### Crystals of space group Pnma that contain fluorine: band gaps

I ran HSE06@PBE calculations in GPAW for 7 crystals of space group Pnma that contain fluorine, and the table collects the resulting band gaps. All structures used here come from an earlier relaxation with PBE. The mean atomic mass in the table is not a calculated result. It follows directly from the formula.

| crystal | band gap (eV) | mean atomic mass (u) |
|---|---|---|
| PbF2 | 5.7 | 81.73 |
| BiF3 | 6.0 | 66.49 |
| BaF2 | 8.9 | 58.44 |
| LaF3 | 10.3 | 48.98 |
| SrF2 | 9.1 | 41.87 |
| YF3 | 10.0 | 36.48 |
| CaF2 | 9.6 | 26.02 |

The band gap and the mean atomic mass broadly run in opposite directions here. A larger band gap usually means a lower mean atomic mass, though not in every case. LaF3 goes against this. Its band gap is larger than that of CaF2 (10.3 eV against 9.6 eV), yet its mean atomic mass is higher (48.98 u against 26.02 u). Going down the group in the series CaF2 9.6 eV, SrF2 9.1 eV, BaF2 8.9 eV, the band gap falls at every step. At the top end of the band gap column sits LaF3 with 10.3 eV. At the bottom end sits PbF2 with 5.7 eV.